## Table of minimum direct gap, formation energy and volume per atom for crystals that contain silicon

Calculations with PW91 in SIESTA give the minimum direct gap, formation energy and volume per atom for each of the 15 crystals that contain silicon in the table.

```
crystal      structure  minimum direct gap (eV)  formation energy (eV/atom)  volume per atom (Å³)
HfSiO4        I4_1/amd                     5.55                      -3.269                  11.0
Si2N2O          Cmc2_1                     5.05                      -1.676                  12.1
ZrSiO4        I4_1/amd                     4.70                      -3.235                  11.2
ZrSi2GeO8           C2                     4.25                      -2.489                  16.0
SiC           wurtzite                     3.92                      -0.254                  10.6
Si5GeN8            I-4                     3.51                      -0.948                  10.2
SiC               P3m1                     2.88                      -0.251                  10.6
Si2SnC3           P3m1                     2.46                       0.270                  12.6
Ba2TiSiO6        Fm-3m                     2.22                      -3.010                  12.1
SnSiO4        I4_1/amd                     1.49                      -2.042                  11.2
Si3Sn            P-4m2                     0.52                       0.123                  24.3
CrSi2           P6_422                     0.51                      -0.277                  12.0
Si7Ge5            P3m1                     0.34                       0.042                  22.1
SiSn       zinc blende                     0.33                       0.152                  28.3
SiSn              P3m1                     0.29                       0.131                  28.3
```

The formation energy ranges from -3.269 eV/atom for HfSiO4 to 0.270 eV/atom for Si2SnC3. The formation energy mostly runs against the minimum direct gap: crystals with a larger minimum direct gap generally show a lower formation energy.

The trend does not hold for SiC (wurtzite) and Ba2TiSiO6. Although SiC (wurtzite) has the larger minimum direct gap, 3.92 eV compared with 2.22 eV, its formation energy of -0.254 eV/atom is higher than that of Ba2TiSiO6, -3.010 eV/atom. Among the crystals, 6 contain oxygen. Their mean formation energy is -2.620 eV/atom, while the other crystals have a mean of -0.112 eV/atom.

PW91 usually gives volumes slightly larger than measured, and so densities slightly too low.